All 15 point defects in crystals that contain osmium in the table were calculated in the unnamed code with r2SCAN, and the distance to the site's neighbours, density of states near the Fermi level and change in volume per atom given are the resulting values.

| crystal | crystal structure | defect | mean distance to neighbours (Å) | DOS within 0.4 eV of the Fermi level (states/eV per atom) | change in volume (%) |
|---|---|---|---|---|---|
| Li2NbOsO6 | R-3 | Te-doped, cell of 40 atoms | 1.92 | 0.1 | 0.41 |
| Al13Os4 | C2/m | 7.69% Sn | 2.91 | 0.2 | 2.41 |
| Ba2AlOsO6 | Fm-3m | K-doped, cell of 30 atoms | 2.79 | 0.2 | -1.55 |
| LaOs4As12 | Im-3 | Zn-doped, cell of 34 atoms | 2.63 | 0.3 | 0.47 |
| OsO3 | ReO3 type | N-doped, cell of 32 atoms | 1.81 | 0.3 | 0.11 |
| ThOs2B2 | Fddd | 12.5% Ir | 2.15 | 0.3 | 0.01 |
| ZrOs | CsCl type | 25% Co | 2.83 | 0.3 | -0.88 |
| ThOs2Si2 | I4/mmm | Co-doped, cell of 25 atoms | 2.36 | 0.4 | -0.98 |
| LuOs3B2 | P6/mmm | Pt-doped, cell of 36 atoms | 2.23 | 0.5 | 0.31 |
| LiOsO3 | R-3c | Na-doped, cell of 40 atoms | 2.13 | 0.5 | 1.45 |
| CsOs2O6 | Fd-3m | H-doped, cell of 36 atoms | 1.88 | 0.5 | -0.38 |
| Os | hcp | 2.78% Ag, +1.5% biaxial strain in the (0001) plane | 2.78 | 0.6 | 0.35 |
| HfOs2 | P6_3/mmc | Ti-doped, cell of 36 atoms | 3.05 | 0.8 | -0.45 |
| ScOs2 | P6_3/mmc | Hf-doped, cell of 36 atoms | 3.07 | 0.8 | 0.01 |
| ZrOs2 | P6_3/mmc | Sc-doped, cell of 36 atoms | 3.08 | 0.9 | -0.10 |

Of all the entries, Al13Os4 with 7.69% Sn comes out with the largest change in volume per atom (2.41 %) and K-doped Ba2AlOsO6 with the smallest change in volume per atom (-1.55 %). There is no clear trend linking the distance to the site's neighbours to the change in volume per atom in this set.